## Calculated minimum direct gaps for crystals that contain caesium

For 14 crystals that contain caesium, I calculated the minimum direct gaps with PBEsol in FLEUR, and the results are in the table below. Relaxation of the structures was done earlier, with PBE. Only the mean atomic mass is not a result of the calculations, since it follows from the formula.

```
crystal,mean atomic mass (u),minimum direct gap (eV)
Cs6I4O (R-3c),120.10,1.86
Cs5RbBr6 (P2/m),102.45,4.05
CsSnBr3 (cubic perovskite),98.27,0.60
Cs2BrCl (P4/mmm),95.29,4.28
CsNaTe (P4/nmm),94.50,1.34
CsBiO2 (C2/c),93.47,2.34
Cs2LiInBr6 (Fm-3m),86.70,1.48
Cs2BaPbCl6 (P4/mmm),82.30,2.73
Cs5RbCl6 (P2/m),80.23,4.79
CsSnPbCl5 (Fmmm),79.51,3.10
Cs3RbF4 (Cmmm),70.02,5.12
Cs2LiLuCl6 (Fm-3m),66.04,5.23
Cs2LiLaCl6 (Fm-3m),62.44,4.50
CsMgCl3 (P6_3/mmc),52.71,4.95
```

On the whole, the mean atomic mass falls as the minimum direct gap rises in this table. Compare Cs5RbBr6 with Cs2LiInBr6. The minimum direct gap of Cs5RbBr6 is larger (4.05 eV against 1.48 eV), and still its mean atomic mass of 102.45 u is higher than that of Cs2LiInBr6, which is 86.70 u. Looking at minimum direct gap, Cs2LiLuCl6 comes out highest at 5.23 eV and CsSnBr3 lowest at 0.60 eV.